The following table gives electron affinity, band gap and ionisation energy for each of 6 sheets that contain indium, as calculated at the HSE06@PBE level in GPAW 26.7.0. The geometries were taken from an earlier relaxation with r2SCAN.

```
crystal       electron affinity (eV)  band gap (eV)  ionisation energy (eV)
InI                            2.468            2.8                   5.279
InCl3                          3.849            5.3                   9.169
InBr3                          4.003            4.2                   8.156
InSe                           4.177            2.2                   6.374
InI3                           4.271            2.7                   6.981
In2Sb4Te3Se6                   5.017            0.6                   5.627
```

The electron affinity and the band gap tend to move in opposite directions: a larger electron affinity usually comes with a smaller band gap. Against this trend, InCl3 has a larger electron affinity than InI (3.849 eV versus 2.468 eV), and still the band gap of InCl3 is larger: 5.3 eV against 2.8 eV. Among these crystals, InCl3 has the largest band gap (5.3 eV), while In2Sb4Te3Se6 has the smallest (0.6 eV).